Table of minimum direct gap, ionisation energy and electron affinity for films that contain sulfur

The table lists the minimum direct gap, ionisation energy and electron affinity of 13 films that contain sulfur, calculated with LDA in CP2K 2026.2. The geometries come from a prior relaxation with PBE.

```
crystal            crystal structure    film  minimum direct gap (eV)  ionisation energy (eV)  electron affinity (eV)
ZnS(11-20)                       R3m   7.7 Å                    2.405                     6.2                    3.82
MgZnSeS(11-20)                  P3m1  10.1 Å                    2.220                     6.1                    3.90
ZnCdHgS3(11-20)                 P3m1   4.1 Å                    1.872                     6.1                    4.20
ZnCd2SeS2(11-20)                P3m1   8.3 Å                    1.534                     6.0                    4.46
Zn4TeSeS2(010)                    Cm   4.0 Å                    2.614                     5.9                    3.33
Ga2SeS2(100)                    Imm2   5.6 Å                    1.583                     5.9                    4.36
ZnCd3Se2S2(010)                   Cm  10.4 Å                    1.299                     5.9                    4.59
ZnHg4S5(11-20)                   R3m   8.3 Å                    0.884                     5.8                    4.95
Cd3TeSeS(010)                     Cm   8.8 Å                    1.351                     5.8                    4.44
Zn5Te2Se2S(11-20)                R3m   8.3 Å                    1.656                     5.6                    3.95
In2CS(11-20)                     R3m   5.8 Å                    0.345                     5.0                    4.67
Al2CS(11-20)                     R3m   3.5 Å                    1.956                     4.9                    2.99
Na2S(010)                       Pnma  10.8 Å                    1.555                     4.3                    2.70
```

- The tendency is clear but not strict: a larger minimum direct gap usually means a smaller electron affinity.
- The tendency fails for MgZnSeS(11-20) and Na2S(010). Although MgZnSeS(11-20) has the larger minimum direct gap (2.220 eV against 1.555 eV), its electron affinity is larger (3.90 eV against 2.70 eV).
- Ga2SeS2(100) (minimum direct gap 1.583 eV) and Na2S(010) (minimum direct gap 1.555 eV) are close in minimum direct gap but differ clearly in electron affinity, 4.36 eV against 2.70 eV.
- Of all entries, Zn4TeSeS2(010) has the largest minimum direct gap, at 2.614 eV, and In2CS(11-20) the smallest, at 0.345 eV.